Calculated band gaps of crystals of space group R3m that contain oxygen

The table lists the band gaps of 6 crystals of space group R3m that contain oxygen, calculated with PW91 in FLEUR MaX-R8.1. The calculations were performed on structures relaxed beforehand with PBEsol. Of the quantities in the table, the mean atomic mass alone is fixed by the formula and is not a calculated result.

```
crystal      mean atomic mass (u)  band gap (eV)
LaTa3Pb3O12                 78.70            3.0
BiFeO3                      62.56            0.0
ScFeO3                      29.76            0.0
Al2O3                       20.39            4.2
Sr3LaTa3O12                 59.82            3.3
In2O3                       55.53            0.6
```

The mean atomic mass shows no systematic dependence on the band gap for these crystals.